## Table of minimum optical phonon frequency, effective electron mass and band gap for crystals of space group R3

Listed below are the calculated minimum optical phonon frequency, effective electron mass and band gap of 9 crystals of space group R3. All values come from PBEsol calculations carried out in the unnamed plane-wave code.

| crystal | min. optical phonon at Γ (cm⁻¹) | electron mass (mₑ) | band gap (eV) |
|---|---|---|---|
| ScAl3O6 | 240.2 | 2.437 | 5.17 |
| Sc2AlInO6 | 164.3 | 0.492 | 3.79 |
| ScIn3O6 | 130.7 | 0.267 | 2.14 |
| LaLuSc2O6 | 111.8 | 1.381 | 4.27 |
| Al7As6P | 98.4 | 0.311 | 1.35 |
| Mg2Zn3CdO6 | 77.9 | 0.203 | 1.20 |
| KLiTa2O6 | 27.3 | 0.945 | 2.92 |
| Mg2HfSiO6 | 181.9 | 0.578 | 4.90 |
| La4Y2O9 | 87.8 | 1.110 | 3.93 |

The band gap ranges from 1.20 eV for Mg2Zn3CdO6 to 5.17 eV for ScAl3O6. The table shows a tendency for the band gap to be larger in crystals whose effective electron mass is larger. An exception is found in La4Y2O9 and Mg2HfSiO6: although the effective electron mass of La4Y2O9 is larger (1.110 mₑ against 0.578 mₑ), its band gap is smaller than that of Mg2HfSiO6 (3.93 eV against 4.90 eV).

The band gaps from PBEsol are, in general, underestimates of the measured values. These calculations say nothing about whether each crystal can be made. Some of them exist only on paper.